Distance to the site's neighbours, density of states near the Fermi level and change in volume per atom for a set of point defects in crystals that contain nitrogen

This entry collects calculated values of the distance to the site's neighbours, density of states near the Fermi level and change in volume per atom for 16 point defects in crystals that contain nitrogen. All calculations were carried out in VASP 6.6.1 at the PBE level.

| crystal | crystal structure | defect | mean distance to neighbours (Å) | DOS within 0.4 eV of the Fermi level (states/eV per atom) | change in volume (%) |
|---|---|---|---|---|---|
| Hf2Ti2AlN3 | P6_3/mmc | 5.56% As | 2.4898 | 0.310 | 2.91 |
| Zr2Hf2CN3 | R-3m | 16.7% O | 2.3703 | 0.301 | 0.26 |
| ZrTaCN | R3m | 14.3% Nb, +4.5% biaxial strain in the (0001) plane | 2.3172 | 0.342 | 0.06 |
| ZrHfN2 | P-6m2 | 5.56% C | 2.2826 | 0.261 | 0.39 |
| HfWN2 | P-6m2 | 5.56% O | 2.2798 | 0.247 | 0.17 |
| Ti5Nb2C3N4 | R3m | 8.33% O | 2.2580 | 0.353 | 0.32 |
| Hf3TiN4 | Cmmm | 16.7% W | 2.2425 | 0.346 | −1.75 |
| ZrHfCN | P3m1 | 25% W | 2.2344 | 0.265 | −2.84 |
| HfTi2N3 | P-3m1 | Nb-doped, cell of 24 atoms | 2.2331 | 0.391 | −0.84 |
| TaNb2CN2 | Immm | 25% Hf | 2.2323 | 0.376 | 1.64 |
| Ti2CN | R-3m | 7.14% Zr | 2.2231 | 0.323 | 2.21 |
| HfNbN2 | P-6m2 | 11.1% Ta | 2.2059 | 0.359 | −0.02 |
| WMoN2 | P3m1 | 6.25% B | 2.1949 | 0.365 | 0.58 |
| TaNb3V2N6 | P3m1 | 16.7% W | 2.1773 | 0.223 | −0.47 |
| AlGaAsN | Pmc2_1 | 12.5% O | 2.0915 | 0.090 | 0.89 |
| Al2Ga4PN5 | P3m1 | 5% O | 2.0327 | 0.081 | 0.81 |

Among the crystals listed, Hf2Ti2AlN3 with 5.56% As has the largest change in volume per atom, at 2.91 %, and ZrHfCN with 25% W the smallest, at −2.84 %. No consistent relation between the change in volume per atom and the density of states near the Fermi level can be seen in these data.